## Computed values of density of states near the Fermi level, volume per atom and density for crystals that contain antimony

For this report I calculated the density of states near the Fermi level, volume per atom and density of 13 crystals that contain antimony with LDA, using CP2K, and the results are collected in the table.

```
crystal,structure,DOS within 0.2 eV of the Fermi level (states/eV per atom),volume per atom (Å³),density (g/cm³)
ScBSb2,Pmma,0.768,20.83,5.97
NiSb,rock salt,0.625,17.12,8.75
Al2SbAs,P4/mmm,0.510,20.34,5.12
AlIn2SbN2,I-4m2,0.310,17.80,6.32
Cu3SbS4,I-42m,0.265,18.61,4.92
GaSb3As3P,Pmm2,0.227,23.20,6.18
AlAgSb2Se5,P3m1,0.160,22.48,6.35
InBiSb2Te6,R3m,0.077,31.31,7.07
In3BSb4,P-43m,0.076,29.01,6.03
Ga2BSb2As,Imm2,0.071,22.20,5.84
GaBSb2,R3m,0.049,22.42,6.00
Ga3InSb2As2,P3m1,0.033,26.36,5.65
Ga3Sb2As,P3m1,0.030,25.95,5.63
```

I found the largest volume per atom for InBiSb2Te6, at 31.31 Å³, while the smallest belongs to NiSb, at 17.12 Å³. In general I found that a higher density of states near the Fermi level goes together with a smaller volume per atom, but not in every case. I noticed at least one case that does not fit. With 0.768 states/eV per atom, the density of states near the Fermi level of ScBSb2 is higher than the 0.310 states/eV per atom of AlIn2SbN2, but the volume per atom of ScBSb2 is larger, at 20.83 Å³ against 17.80 Å³. If I only take the 4 crystals that contain indium, the mean volume per atom is 26.12 Å³. The other crystals give a mean of 21.46 Å³. With LDA, calculated volumes tend to be slightly too small, so the densities come out slightly too high.